This table gives calculated values of the Fermi velocities for 12 crystals of space group P-3m1, obtained with TPSS in VASP. The structures used here come from an earlier relaxation with PBEsol. The mean atomic masses are determined by the formulas, not by the calculations.

```
crystal,mean Fermi velocity (×10⁵ m/s),mean atomic mass (u)
CuAuSn2,11.5,124
Al2CdCu,10.2,57
ZnNiSn2,9.1,90
Al2CuPd,8.6,56
ZnNiGe2,8.3,67
ZnGa2Ni,7.9,66
NbMoN2,6.2,54
PdPtTe2,5.8,139
SiSn,4.6,73
PdPtS2,3.9,91
FePd,3.3,81
CrNiP2,2.9,43
```

Sorted by Fermi velocity, the crystals show no systematic order in mean atomic mass.